Computed mean nearest-neighbour distance, density and formation energy for crystals of space group I4mm

With PET-OMAD-S in UPET 0.3.1, the mean nearest-neighbour distance, density and formation energy were calculated for 12 crystals of space group I4mm. The table collects the results. No calculation is needed for the mean atomic mass, which follows from the formula alone.

\begin{tabular}{lrrrr}
\hline
crystal & mean nearest-neighbour distance (Å) & mean atomic mass (u) & density (g/cm³) & formation energy (eV/atom) \\
\hline
YScBN3 & 1.6677 & 31.12 & 4.440 & -0.8040 \\
YScAlN3 & 2.0623 & 33.81 & 4.826 & -1.5526 \\
YScGaN3 & 2.1322 & 40.93 & 5.663 & -1.2540 \\
Zr3Hf3SiN7 & 2.1404 & 66.81 & 9.888 & -1.6308 \\
SnP & 2.6045 & 74.84 & 5.758 & -0.0658 \\
GaIn6As2P5 & 2.6176 & 75.95 & 6.048 & -0.0221 \\
LaRhGe3 & 2.5630 & 91.94 & 7.917 & -0.8076 \\
LaIrGe3 & 2.5775 & 109.80 & 9.364 & -0.7496 \\
YZnPt & 2.8036 & 116.46 & 10.393 & -0.7588 \\
Cs2SnI5Br & 3.0759 & 122.10 & 4.856 & -1.1284 \\
Cs2PbI5Br & 3.1661 & 131.94 & 5.162 & -1.0289 \\
Pt6SbP & 2.6150 & 165.40 & 17.373 & -0.1074 \\
\hline
\end{tabular}

Of all entries, Cs2PbI5Br has the largest mean nearest-neighbour distance (3.1661 Å) and YScBN3 the smallest (1.6677 Å). Across the table, a larger mean nearest-neighbour distance is mostly found in crystals whose mean atomic mass is higher. For LaRhGe3 and SnP the tendency is reversed: mean atomic mass 91.94 u against 74.84 u, mean nearest-neighbour distance 2.5630 Å against 2.6045 Å, so LaRhGe3 has the higher mean atomic mass but the smaller mean nearest-neighbour distance. A single element is replaced by the next heavier one from the same group in this series, and the mean nearest-neighbour distance grows each time: YScBN3 1.6677 Å, YScAlN3 2.0623 Å, YScGaN3 2.1322 Å.